Calculated minimum optical phonon frequency, maximum zone-centre phonon frequency without LO shift and mean nearest-neighbour distance of crystals of space group P4/nmm

The following entries cover 19 crystals of space group P4/nmm. Their minimum optical phonon frequency, maximum zone-centre phonon frequency without LO shift and mean nearest-neighbour distance are calculated values, obtained with PET-OMat-S in UPET.

```
crystal    min. optical phonon at Γ (cm⁻¹)  max. phonon at Γ, no LO shift (cm⁻¹)  mean nearest-neighbour distance (Å)
CuAuP                               -70.25                                   356                                 2.37
MnZnSb2                             -66.30                                   202                                 2.77
BeCuP                               -50.55                                   532                                 2.26
BeAgP                               -39.80                                   543                                 2.35
Na2NdBiSb                           -32.47                                   287                                 3.03
NbPO5                               -27.63                                  1129                                 1.61
MnAgAs                               18.30                                   188                                 2.59
LaZn2SnAs                            25.57                                   201                                 2.76
TiBrCl                               34.16                                   221                                 2.80
CuSn                                 35.93                                   168                                 2.70
NaCuS                                78.65                                   261                                 2.59
HfSiSe                               88.33                                   329                                 2.68
YTiGa                                92.58                                   228                                 2.86
LaHS                                 95.82                                   965                                 2.64
NaAlSi                              115.09                                   374                                 2.76
ZrTiSi                              130.96                                   332                                 2.72
VSiGe                               145.90                                   345                                 2.60
ZrSO                                152.68                                   542                                 2.39
ScTiSi                              153.76                                   313                                 2.73
```

Across the table, the mean nearest-neighbour distance does not follow the minimum optical phonon frequency in any evident way. The minimum optical phonon frequency is highest for ScTiSi and lowest for CuAuP, the two values being 153.76 cm⁻¹ and -70.25 cm⁻¹. Where the table gives a phonon frequency with a minus sign, the frequency is imaginary, and the structure cannot be regarded as stable in this form.